Calculations with MACE-MPA-0 in MACE supplied the formation energy and mean nearest-neighbour distance shown for the 15 crystals of space group R32 in this table. No calculation lies behind the mean atomic mass, which is determined by the composition given in the formula.

| crystal | mean atomic mass (u) | formation energy (eV/atom) | mean nearest-neighbour distance (Å) |
|---|---|---|---|
| Mo3P2C | 60.30 | -0.2807 | 2.3419 |
| CaZrIn2O6 | 45.69 | -2.3060 | 2.0925 |
| GaInTe3 | 113.47 | -0.1795 | 2.8154 |
| SrNbAl2O6 | 33.05 | -2.7854 | 1.9710 |
| YSc2TiO6 | 32.27 | -3.3337 | 2.0180 |
| Al2SnPbO6 | 47.59 | -2.1086 | 1.9979 |
| LaSn2PbO6 | 67.95 | -2.0072 | 2.2155 |
| RbLiTa2O6 | 55.03 | -2.7148 | 2.1333 |
| AlGaO3 | 28.94 | -2.5730 | 1.9109 |
| Fe2Pt | 102.26 | -0.0807 | 2.6521 |
| NaSr6LiIr2O12 | 51.46 | -2.2538 | 2.1794 |
| YTiAl2O6 | 28.67 | -3.1266 | 1.9379 |
| LaLuSc2O6 | 49.98 | -3.6177 | 2.1233 |
| ScInO3 | 41.55 | -2.6827 | 2.1199 |
| ZnCdC2O6 | 29.78 | -1.5476 | 1.4850 |

At 2.8154 Å, the mean nearest-neighbour distance of GaInTe3 is the largest listed, whereas that of ZnCdC2O6, at 1.4850 Å, is the smallest. As a rule, though with exceptions, a crystal whose mean nearest-neighbour distance is larger also has a higher mean atomic mass. Not every pair follows it, however. For YTiAl2O6 the mean nearest-neighbour distance is 1.9379 Å and for ZnCdC2O6 it is 1.4850 Å, so YTiAl2O6 has the larger mean nearest-neighbour distance, but its mean atomic mass of 28.67 u is lower than the 29.78 u found for ZnCdC2O6.

Whether every one of these crystals can be synthesised is not something these calculations reveal, and some are known only as hypothetical structures.